The table below lists the maximum gap near the Fermi level and maximum atomic spin moment of 12 point defects in crystals that contain fluorine, all calculated with PBE in VASP 6.6.1.

<table>
<tr><th>crystal</th><th>crystal structure</th><th>defect</th><th>max. gap near the Fermi level (eV)</th><th>max. spin moment of an atom (μB)</th></tr>
<tr><td>CaF2</td><td>I4/mmm</td><td>Sc-doped, +1% biaxial strain in the (001) plane, cell of 24 atoms</td><td>6.7</td><td>0.77</td></tr>
<tr><td>MgZnF4</td><td>Cmmm</td><td>Li-doped, cell of 24 atoms</td><td>5.5</td><td>0.10</td></tr>
<tr><td>CaCuF4</td><td>I4/mcm</td><td>Ca vacancy, cell of 23 atoms</td><td>4.3</td><td>0.36</td></tr>
<tr><td>YF3</td><td>Pnma</td><td>25% Ti</td><td>4.2</td><td>0.90</td></tr>
<tr><td>GaF3</td><td>R-3c</td><td>Cd-doped, cell of 32 atoms</td><td>4.1</td><td>0.15</td></tr>
<tr><td>CaClF</td><td>Pmmn</td><td>25% Se, +1.2% biaxial strain in the (100) plane</td><td>3.8</td><td>0.49</td></tr>
<tr><td>Mg3ZnF8</td><td>Pmmm</td><td>Ag-doped, cell of 36 atoms</td><td>3.6</td><td>0.59</td></tr>
<tr><td>NaBiF4</td><td>R-3m</td><td>O-doped, cell of 24 atoms</td><td>3.2</td><td>0.47</td></tr>
<tr><td>BaPdF4</td><td>I4/mcm</td><td>H interstitial, cell of 25 atoms</td><td>1.6</td><td>0.84</td></tr>
<tr><td>AgHF2</td><td>R-3m</td><td>O-doped, cell of 32 atoms</td><td>1.4</td><td>0.23</td></tr>
<tr><td>SnF2</td><td>P4_12_12</td><td>Ga-doped, cell of 24 atoms</td><td>1.4</td><td>0.42</td></tr>
<tr><td>LiRuF6</td><td>R-3</td><td>Ir-doped, cell of 32 atoms</td><td>0.6</td><td>2.08</td></tr>
</table>

The maximum gap near the Fermi level does not follow the maximum atomic spin moment in any obvious way here. Of the crystals listed, 3 contain calcium. Their mean maximum gap near the Fermi level is 4.9 eV, against 2.8 eV for the others.